# Table of maximum atomic spin moment, substitution energy and gap between filled and empty levels for gallium-doped crystals

The maximum atomic spin moment, substitution energy and gap between filled and empty levels below were calculated for 10 gallium-doped crystals with PBE, using the unnamed code.

```json
[
  {"crystal": "YScSi2O7", "crystal structure": "C2", "defect": "Ga-doped, cell of 33 atoms", "max. spin moment of an atom (μB)": 0.32, "substitution energy (eV)": 5.518, "gap between filled and empty levels (eV)": 0.00},
  {"crystal": "Mg2SnO4", "crystal structure": "Imma", "defect": "Ga-doped, cell of 28 atoms", "max. spin moment of an atom (μB)": 0.16, "substitution energy (eV)": 1.605, "gap between filled and empty levels (eV)": 0.00},
  {"crystal": "SiS2", "crystal structure": "–", "defect": "Ga-doped, sheet, cell of 24 atoms", "max. spin moment of an atom (μB)": 0.13, "substitution energy (eV)": 1.509, "gap between filled and empty levels (eV)": 0.00},
  {"crystal": "Mg2SiGeO6", "crystal structure": "R3", "defect": "Ga-doped, cell of 40 atoms", "max. spin moment of an atom (μB)": 0.08, "substitution energy (eV)": 4.756, "gap between filled and empty levels (eV)": 0.00},
  {"crystal": "MgZnSn4O10", "crystal structure": "Amm2", "defect": "Ga-doped, cell of 48 atoms", "max. spin moment of an atom (μB)": 0.12, "substitution energy (eV)": 1.344, "gap between filled and empty levels (eV)": 0.00},
  {"crystal": "SnO2", "crystal structure": "Pbcn", "defect": "Ga-doped, cell of 24 atoms", "max. spin moment of an atom (μB)": 0.28, "substitution energy (eV)": 1.658, "gap between filled and empty levels (eV)": 0.02},
  {"crystal": "Si2GeO6", "crystal structure": "C2", "defect": "Ga-doped, cell of 36 atoms", "max. spin moment of an atom (μB)": 0.15, "substitution energy (eV)": 5.564, "gap between filled and empty levels (eV)": 0.04},
  {"crystal": "SiO2", "crystal structure": "P1", "defect": "Ga-doped, cell of 24 atoms", "max. spin moment of an atom (μB)": 0.20, "substitution energy (eV)": 5.562, "gap between filled and empty levels (eV)": 0.09},
  {"crystal": "CdBr2", "crystal structure": "–", "defect": "Ga-doped, sheet, cell of 36 atoms", "max. spin moment of an atom (μB)": 0.32, "substitution energy (eV)": 1.129, "gap between filled and empty levels (eV)": 0.27},
  {"crystal": "Ba2MnO3", "crystal structure": "C2/c", "defect": "Ga-doped, cell of 24 atoms", "max. spin moment of an atom (μB)": 3.64, "substitution energy (eV)": 0.062, "gap between filled and empty levels (eV)": 0.29}
]
```

Mean gap between filled and empty levels: 0.00 eV for the 3 crystals that contain magnesium, 0.10 eV for the others. Where the gap between filled and empty levels is larger, the maximum atomic spin moment is usually larger too. Not all crystals follow this. Ga-doped Si2GeO6 has a larger gap between filled and empty levels than Ga-doped YScSi2O7 (0.04 eV against 0.00 eV) but a smaller maximum atomic spin moment (0.15 μB against 0.32 μB). All defects are neutral. Their energies refer to atoms exchanged with the pure elements.